The table brings together 18 crystals that contain scandium and their formation energy, Young's modulus and bulk modulus, every figure the result of a calculation with PET-OMAD-S, run in UPET.

```
crystal      structure  formation energy (eV/atom)  Young's modulus (GPa)  bulk modulus (GPa)
CaSc2Sn2          P4mm                      -0.299                     29                31.2
LiScTe4         P2_1/c                      -0.715                     43                32.9
LuMg6Sc          P-6m2                      -0.012                     61                42.7
ScPb3S4          Pm-3m                      -0.757                     67                63.1
Sc2GeTe4          Cmme                      -0.812                     74                47.9
Sc2Zn2CdPt        Amm2                      -0.569                    123               106.5
ScAlInN3            Cc                      -1.079                    163               153.9
Sc4InB2N7           Cm                      -1.098                    177               134.3
ScVSiGe             Pm                      -0.582                    182               127.0
Sc6In2CN         Fm-3m                      -1.004                    196               103.5
ScBe5           P6/mmm                      -0.202                    221               101.7
YSc3GaInN6          Cm                      -1.299                    242               176.9
Y6ScAlN8          P2/m                      -1.737                    273               172.1
YSc3In2N6         C2/m                      -1.237                    288               185.0
Sc2AlGaN4         P2/m                      -1.388                    316               225.0
YSc4Al2N7         C2/m                      -1.720                    340               198.2
Sc4AlN5           Immm                      -1.892                    381               209.8
Sc6Al3GaN10       Amm2                      -1.571                    387               211.3
```

For formation energy, LuMg6Sc sits at the upper end of the table with -0.012 eV/atom and Sc4AlN5 at the lower end with -1.892 eV/atom. Where the bulk modulus is higher, the formation energy is usually lower. The trend is not without exceptions. The bulk modulus of Sc2Zn2CdPt is higher than that of Sc2GeTe4, 106.5 GPa compared with 47.9 GPa, but the formation energy of Sc2Zn2CdPt is higher: -0.569 eV/atom against -0.812 eV/atom. Another pair that goes against the trend is ScBe5 and LiScTe4. Although ScBe5 has a higher bulk modulus (101.7 GPa, against 32.9 GPa for LiScTe4), its formation energy is higher: -0.202 eV/atom as opposed to -0.715 eV/atom.